# Table of outward shift of the neighbours, maximum gap near the Fermi level and maximum shift of a host atom for point defects in crystals that contain carbon

For 8 point defects in crystals that contain carbon I calculated the outward shift of the neighbours, maximum gap near the Fermi level and maximum shift of a host atom with r2SCAN, running the calculations in the unnamed code. The table lists the results.

| crystal | crystal structure | defect | mean outward shift of neighbours (Å) | max. gap near the Fermi level (eV) | max. shift of a host atom (Å) |
|---|---|---|---|---|---|
| Si3SnC4 | P3m1 | Si-on-C antisite (site 3 of 4), −1.5% biaxial strain in the (0001) plane, cell of 32 atoms | 0.21 | 0.6 | 0.281 |
| Y2CS | R-3m | S vacancy, cell of 27 atoms | 0.02 | 0.5 | 0.030 |
| SiC | P6_3mc | Si vacancy (site 3 of 3), cell of 47 atoms | 0.26 | 0.8 | 0.312 |
| ScGa3C3 | P6_3/mmc | Ga vacancy (4-fold site), cell of 55 atoms | 0.08 | 0.7 | 0.318 |
| Si4SnC5 | I-4m2 | C vacancy (site 3 of 3), cell of 49 atoms | -0.06 | 0.9 | 0.216 |
| NaCNO | R3m | N vacancy, cell of 51 atoms | -0.37 | 4.4 | 0.371 |
| ScAl3C3 | P6_3/mmc | C vacancy (3-fold site), cell of 55 atoms | 0.09 | 0.7 | 0.223 |
| ZnCO3 | R-3c | Zn vacancy, cell of 39 atoms | 0.13 | 4.5 | 0.174 |

In this table the Si vacancy in SiC reaches the largest outward shift of the neighbours, 0.26 Å, while the N vacancy in NaCNO has the smallest outward shift of the neighbours, -0.37 Å. I could not find a clear link between the maximum gap near the Fermi level and the outward shift of the neighbours in these data.